This memo collects calculated density, mean nearest-neighbour distance and density of states near the Fermi level for 12 crystals of space group Immm. The calculations were run with r2SCAN in the unnamed code. The mean atomic mass column follows from the chemical formula and does not depend on the calculations.

<table>
<tr><th>crystal</th><th>density (g/cm³)</th><th>mean nearest-neighbour distance (Å)</th><th>mean atomic mass (u)</th><th>DOS within 0.2 eV of the Fermi level (states/eV per atom)</th></tr>
<tr><td>Li3RuC4</td><td>3.369</td><td>1.754</td><td>21</td><td>0.29</td></tr>
<tr><td>Y2AlSi2</td><td>4.255</td><td>2.686</td><td>52</td><td>0.44</td></tr>
<tr><td>Ti3CN2</td><td>5.248</td><td>2.121</td><td>31</td><td>0.35</td></tr>
<tr><td>TiNbSi2</td><td>5.402</td><td>2.579</td><td>49</td><td>0.44</td></tr>
<tr><td>MoB4</td><td>5.444</td><td>1.861</td><td>28</td><td>0.08</td></tr>
<tr><td>Zr3CN2</td><td>7.001</td><td>2.304</td><td>52</td><td>0.28</td></tr>
<tr><td>HfTi2C3</td><td>7.829</td><td>2.191</td><td>52</td><td>0.13</td></tr>
<tr><td>VCu2</td><td>8.239</td><td>2.451</td><td>59</td><td>0.62</td></tr>
<tr><td>Zr2HfN3</td><td>9.368</td><td>2.263</td><td>67</td><td>0.31</td></tr>
<tr><td>InNiAu2Sn2</td><td>11.303</td><td>2.759</td><td>134</td><td>0.44</td></tr>
<tr><td>Hf3CN2</td><td>13.387</td><td>2.270</td><td>96</td><td>0.24</td></tr>
<tr><td>Rh2Ir</td><td>15.895</td><td>2.673</td><td>133</td><td>1.07</td></tr>
</table>

In most cases, a larger mean nearest-neighbour distance goes together with a higher density of states near the Fermi level. Compare Zr3CN2 and Ti3CN2: the mean nearest-neighbour distance is larger for Zr3CN2 (2.304 Å as opposed to 2.121 Å), yet the density of states near the Fermi level of Zr3CN2 is lower, at 0.28 states/eV per atom against 0.35 states/eV per atom.

The series Ti3CN2 0.35 states/eV per atom, Zr3CN2 0.28 states/eV per atom, Hf3CN2 0.24 states/eV per atom differs only in one element, taken further down the same group each time. Along it, the density of states near the Fermi level decreases steadily. The density of states near the Fermi level ranges from 0.08 states/eV per atom for MoB4 to 1.07 states/eV per atom for Rh2Ir.